**Crystals that contain sulfur: volume per atom, band gap and density**

For 12 crystals that contain sulfur, the volume per atom, band gap and density were calculated with optB88-vdW in SIESTA and collected in the table below.

```
crystal	structure	volume per atom (Å³)	band gap (eV)	density (g/cm³)
Li8SO3	Pm-3m	10.26	3.4	1.83
ZnS	P6_3mc	20.46	2.1	3.95
ZnS	zinc blende	20.43	2.1	3.96
LaSF	P4/nmm	19.32	1.5	5.44
Mg2InCuS4	I-42m	22.72	1.1	3.25
SnS2	R-3m	23.46	0.9	4.31
ZnCdSeS	R3m	24.89	0.6	4.82
Pb4TeSeS2	P2/m	30.09	0.4	7.59
HfMoS4	P-6m2	20.07	0.0	5.55
NaNiCuS2	P3m1	16.85	0.0	4.13
Ni2TeS	Cm	17.85	0.0	6.44
Cu3SbS4	I-42m	20.55	0.0	4.45
```

In most pairs of crystals, the one with the larger band gap had the lower density. Not every pair followed it. LaSF had a larger band gap than NaNiCuS2 (1.5 eV against 0.0 eV), but a density of 5.44 g/cm³, which was higher than the 4.13 g/cm³ of NaNiCuS2.